Crystals of three elements: shear modulus, static permittivity and entropy at 298 K

This screening covers 7 crystals of three elements. For each crystal, the shear modulus, static permittivity and entropy at 298 K were computed at the PBEsol level using Quantum ESPRESSO.

| crystal | structure | shear modulus (GPa) | static relative permittivity | entropy at 298 K (J/(K·mol of atoms)) |
|---|---|---|---|---|
| Sc2GaN3 | P-3m1 | 118 | 46 | 17 |
| NaNbO3 | R3c | 53 | 53 | 21 |
| NaRhO2 | R-3m | 70 | 10 | 18 |
| Li8Te3S | Pm-3m | 22 | 9 | 28 |
| TiPtSi | half-Heusler | 74 | 23 | 26 |
| AlGaO3 | R3c | 123 | 13 | 14 |
| Si3SnO8 | Cmmm | 161 | 14 | 11 |

Of all crystals listed, Si3SnO8 has the highest shear modulus (161 GPa). Li8Te3S has the lowest shear modulus (22 GPa). Shear modulus and entropy at 298 K tend to move in opposite directions. Where the shear modulus is higher, the entropy at 298 K is usually lower. Compare TiPtSi with NaNbO3. The shear modulus is 74 GPa for TiPtSi and 53 GPa for NaNbO3. The entropy at 298 K, however, is 26 J/(K·mol of atoms) for TiPtSi and 21 J/(K·mol of atoms) for NaNbO3, so that of TiPtSi is higher.